Crystals of space group P6_3/mmc compared by Young's modulus and band gap

Here we look at 7 crystals of space group P6_3/mmc. For each one, the Young's modulus and band gap were computed with PBEsol, using Quantum ESPRESSO 7.5, and the results are collected in the table.

| crystal | Young's modulus (GPa) | band gap (eV) |
|---|---|---|
| CsF | 12.8 | 4.73 |
| KO | 43.2 | 2.28 |
| Li3P | 82.5 | 0.60 |
| Na3Sb | 31.5 | 0.42 |
| Au | 78.4 | 0.00 |
| HfAlPd2 | 162.6 | 0.00 |
| Ag | 97.7 | 0.00 |

There is a tendency here, though not a strict law. A higher Young's modulus generally goes with a smaller band gap. KO and Na3Sb run against this tendency. KO has the higher Young's modulus of the two (43.2 GPa and 31.5 GPa), while its band gap is larger (2.28 eV and 0.42 eV). Start by finding the ends of the range. HfAlPd2 has the highest Young's modulus in the table, 162.6 GPa, and CsF has the lowest Young's modulus, 12.8 GPa.